### A table of crystals of space group P4/mmm with their Fermi velocity and mean nearest-neighbour distance

Let us work through a set of 14 crystals of space group P4/mmm. Their Fermi velocity and mean nearest-neighbour distance were calculated with GPAW at the PW91 level and are listed below.

| crystal | mean Fermi velocity (×10⁵ m/s) | mean nearest-neighbour distance (Å) |
|---|---|---|
| LiBi | 12.58 | 3.20 |
| HfTaC2 | 7.81 | 2.27 |
| ZrTaC2 | 7.45 | 2.28 |
| IrRu | 6.70 | 2.71 |
| TiTaC2 | 6.69 | 2.20 |
| MnGa | 5.23 | 2.65 |
| TaVC2 | 5.08 | 2.17 |
| ScAgSe2 | 4.99 | 2.76 |
| TiVC2 | 4.17 | 2.12 |
| TiGa | 4.15 | 2.81 |
| PdRu | 3.90 | 2.71 |
| AgRu | 3.52 | 2.65 |
| TiRh | 3.51 | 2.71 |
| NiCu | 2.79 | 2.51 |

If we sort by mean nearest-neighbour distance, LiBi comes out on top with 3.20 Å and TiVC2 ends up last with 2.12 Å. In this set of crystals, knowing the mean nearest-neighbour distance tells us little about the Fermi velocity. Now follow one element down its group in the periodic table: TiTaC2 2.20 Å, ZrTaC2 2.28 Å, HfTaC2 2.27 Å. The mean nearest-neighbour distance does not change in one direction all the way.